Calculated values of density, volume per atom and density of states near the Fermi level for crystals of two elements

The table lists the density, volume per atom and density of states near the Fermi level of 7 crystals of two elements, which we calculate with TPSS in VASP.

| crystal | structure | density (g/cm³) | volume per atom (Å³) | DOS within 0.2 eV of the Fermi level (states/eV per atom) |
|---|---|---|---|---|
| SiSn3 | R3m | 5.01 | 31.829 | 0.06 |
| YAs | rock salt | 5.52 | 24.628 | 0.11 |
| CaSi2 | CdI2 type | 2.48 | 21.455 | 0.18 |
| CaGa2 | cubic Laves | 4.85 | 20.468 | 0.47 |
| W3Mo2 | Fmmm | 15.56 | 15.869 | 0.53 |
| V2Co | antifluorite | 6.41 | 13.878 | 1.73 |
| Ta2C | CdI2 type | 14.95 | 13.841 | 0.24 |

The volume per atom is largest for SiSn3, at 31.829 Å³, and smallest for Ta2C, at 13.841 Å³. Sorting the rows by volume per atom shows that the density of states near the Fermi level mostly drops along the way, so a larger volume per atom tends to mean a lower density of states near the Fermi level.

The tendency does not hold for W3Mo2 and Ta2C. Although W3Mo2 has the larger volume per atom of the two, 15.869 Å³ against 13.841 Å³, its density of states near the Fermi level of 0.53 states/eV per atom is higher than the 0.24 states/eV per atom of Ta2C. V2Co and Ta2C have nearly the same volume per atom (13.878 Å³ and 13.841 Å³), but clearly different values of density of states near the Fermi level: 1.73 states/eV per atom and 0.24 states/eV per atom.